## Crystals of four elements: mean nearest-neighbour distance, density and basal-plane thermal expansion coefficient at 300 K

We calculated the mean nearest-neighbour distance, density and basal-plane thermal expansion coefficient at 300 K of 13 crystals of four elements. The method was PET-OMAD-S, and the program was UPET.

```
crystal            mean nearest-neighbour distance (Å)  density (g/cm³)  basal-plane thermal expansion coefficient at 300 K (×10⁻⁶/K)
HfTiCN (P4/mmm)                                 2.1960            9.753                                                          7.46
Ti2TaC2N (P-3m1)                                2.1437            8.664                                                          7.31
ScGaInN3 (P3m1)                                 2.2019            6.807                                                         11.93
YSc2InN4 (R-3m)                                 2.2823            5.919                                                         10.60
BaSrCu4O4 (I-4m2)                               1.9674            5.908                                                         57.51
Zn2CdTeSe2 (P3m1)                               2.4919            5.606                                                          6.16
Zn2CdTeS2 (P3m1)                                2.4236            5.033                                                          4.05
BaGaSiH (P3m1)                                  2.1268            4.902                                                          7.51
BaScGeH (P-6m2)                                 2.5132            4.806                                                          5.07
Mg2SiGeO6 (R3)                                  1.8533            4.374                                                          6.98
YScP2O8 (I-4m2)                                 1.6644            3.999                                                          5.00
Al2InAsP2 (P3m1)                                2.4277            3.711                                                          4.03
CaGaSiH (P3m1)                                  2.0690            3.505                                                          5.37
```

BaSrCu4O4 has the largest basal-plane thermal expansion coefficient at 300 K in the table, 57.51 ×10⁻⁶/K. Al2InAsP2 has the smallest, 4.03 ×10⁻⁶/K. The density and the basal-plane thermal expansion coefficient at 300 K tend to rise together. A higher density usually comes with a larger basal-plane thermal expansion coefficient at 300 K. Among the departures from this tendency is HfTiCN. Its density of 9.753 g/cm³ exceeds the 5.908 g/cm³ of BaSrCu4O4, whereas its basal-plane thermal expansion coefficient at 300 K (7.46 ×10⁻⁶/K) is smaller than the 57.51 ×10⁻⁶/K found for BaSrCu4O4. YSc2InN4 and BaSrCu4O4 are close in density, with 5.919 g/cm³ and 5.908 g/cm³. In basal-plane thermal expansion coefficient at 300 K they are far apart, at 10.60 ×10⁻⁶/K and 57.51 ×10⁻⁶/K. Split the table in two. The 3 crystals that contain barium have a mean basal-plane thermal expansion coefficient at 300 K of 23.36 ×10⁻⁶/K. The remaining ones average 6.89 ×10⁻⁶/K.